**Crystals of space group P-31c and their calculated formation energy and lattice parameter a**

For this part of the work we calculated the formation energy and lattice parameter a of 11 crystals of space group P-31c, using PBE+U as implemented in VASP, and the results are collected in the table below.

```json
[
  {"crystal": "NdCrTeO6", "formation energy (eV/atom)": -2.52, "a (Å)": 5.23},
  {"crystal": "LiFePdF6", "formation energy (eV/atom)": -2.37, "a (Å)": 5.18},
  {"crystal": "MgCdNiF6", "formation energy (eV/atom)": -2.89, "a (Å)": 5.26},
  {"crystal": "DyCrTeO6", "formation energy (eV/atom)": -2.55, "a (Å)": 5.19},
  {"crystal": "EuAlCuF6", "formation energy (eV/atom)": -3.34, "a (Å)": 5.47},
  {"crystal": "LiFePtF6", "formation energy (eV/atom)": -2.21, "a (Å)": 5.21},
  {"crystal": "CaMnZnF6", "formation energy (eV/atom)": -3.27, "a (Å)": 5.45},
  {"crystal": "LaCrSeO6", "formation energy (eV/atom)": -2.33, "a (Å)": 5.09},
  {"crystal": "NaCaFeF6", "formation energy (eV/atom)": -3.30, "a (Å)": 5.52},
  {"crystal": "NaMnGaF6", "formation energy (eV/atom)": -2.98, "a (Å)": 5.40},
  {"crystal": "SrVCuF6", "formation energy (eV/atom)": -3.08, "a (Å)": 5.54}
]
```

Looking across the table, the formation energy and the lattice parameter a mostly move in opposite directions, so that a higher formation energy usually comes with a smaller lattice parameter a. Against this trend, LiFePtF6 combines a higher formation energy than LiFePdF6 (−2.21 eV/atom versus −2.37 eV/atom) with a lattice parameter a that is larger (5.21 Å versus 5.18 Å). Taking the mean lattice parameter a separately, we obtain 5.38 Å for the 8 crystals that contain fluorine and 5.17 Å for all others.